# Calculated transverse speed of sound, Young's modulus and Poisson's ratio of crystals that contain zinc

For 14 crystals that contain zinc, we calculated the transverse speed of sound, Young's modulus and Poisson's ratio with SevenNet-l3i5, using SevenNet 0.13.0. The results are collected in the table below.

```
crystal      structure  transverse speed of sound (km/s)  Young's modulus (GPa)  Poisson's ratio
ZnCdSn2O6           Cm                              2.19                   74.5            0.279
MgZnF4          I4_1md                              3.25                  107.5            0.310
MgZnIn4O8        F-43m                              3.04                  147.6            0.320
ZnSn2PbO4         I4mm                              1.51                   38.6            0.323
Zn3HgTe3S         Pmm2                              1.74                   47.0            0.328
MgZn2SeS2         P3m1                              2.39                   56.8            0.344
Mg3Zn4CdO8        R-3m                              3.11                  148.2            0.345
ZnCd3Te2SeS         Pm                              1.67                   39.4            0.346
ZnHgSe2           P3m1                              1.56                   42.6            0.349
ZnAg2SiS4       Pmn2_1                              2.02                   47.5            0.365
Zn3Ga2O6           R3m                              2.82                  122.4            0.369
ZnCd3O4          P-43m                              1.92                   63.0            0.402
ZnAlW2          P4/mmm                              1.84                  119.9            0.403
Zn3CuO4             Cm                              2.13                   69.4            0.404
```

The Young's modulus and the transverse speed of sound broadly follow each other in this table: where one is higher, the other is mostly higher. Against the tendency, the transverse speed of sound of ZnAlW2 is lower than that of MgZn2SeS2 (1.84 km/s against 2.39 km/s), even though ZnAlW2 has the higher Young's modulus (119.9 GPa against 56.8 GPa). The transverse speed of sound ranges from 1.51 km/s for ZnSn2PbO4 to 3.25 km/s for MgZnF4. The 4 crystals that contain magnesium have a mean transverse speed of sound of 2.95 km/s, the others one of 1.94 km/s.